### Table of lattice parameter b and minimum optical phonon frequency for crystals of space group Pm that contain nitrogen

Each row is one of 9 crystals of space group Pm that contain nitrogen. The columns give the lattice parameter b and minimum optical phonon frequency. These were calculated in VASP with PBE.

```
crystal     b (Å)  min. optical phonon at Γ (cm⁻¹)
Si3Ge2SnN8  3.068                               91
Ga2BAsN4    3.012                              105
YGa3N4      3.366                              108
Al3GaP2N2   3.493                              116
ScAlGa2N4   3.269                              139
ScAl2GaN4   3.244                              147
Al4PN3      3.299                              156
GaAl3N4     3.150                              172
AlGaB2N4    2.886                              203
```

There is no clear link between the lattice parameter b and the minimum optical phonon frequency here. The largest value of the lattice parameter b is 3.493 Å, for Al3GaP2N2. The smallest is 2.886 Å, for AlGaB2N4.